## A table of effective hole mass, density and mean nearest-neighbour distance for crystals of space group P-6m2

For this exercise we took 6 crystals of space group P-6m2 and calculated their effective hole mass, density and mean nearest-neighbour distance with PBE, using VASP. The results are in the table.

```json
[
  {"crystal": "Lu2Se2S", "hole mass (mₑ)": 0.26, "density (g/cm³)": 6.34, "mean nearest-neighbour distance (Å)": 2.7174},
  {"crystal": "Tl3Br2Cl", "hole mass (mₑ)": 0.43, "density (g/cm³)": 6.00, "mean nearest-neighbour distance (Å)": 3.3295},
  {"crystal": "Sr2TlAsI2", "hole mass (mₑ)": 0.79, "density (g/cm³)": 5.02, "mean nearest-neighbour distance (Å)": 3.3450},
  {"crystal": "CaCdPCl", "hole mass (mₑ)": 0.08, "density (g/cm³)": 3.28, "mean nearest-neighbour distance (Å)": 2.6759},
  {"crystal": "Li3BrCl2", "hole mass (mₑ)": 0.84, "density (g/cm³)": 2.54, "mean nearest-neighbour distance (Å)": 2.6276},
  {"crystal": "NaLiS2", "hole mass (mₑ)": 1.56, "density (g/cm³)": 1.97, "mean nearest-neighbour distance (Å)": 2.4683}
]
```

As a rule, a larger mean nearest-neighbour distance went along with a higher density in this table. The rule was a tendency, and it had exceptions. Not all crystals followed this. Compared with Lu2Se2S, Sr2TlAsI2 had a larger mean nearest-neighbour distance, 3.3450 Å against 2.7174 Å, and still a lower density, 5.02 g/cm³ against 6.34 g/cm³. Looking down the density column, we found the largest value for Lu2Se2S (6.34 g/cm³) and the smallest for NaLiS2 (1.97 g/cm³).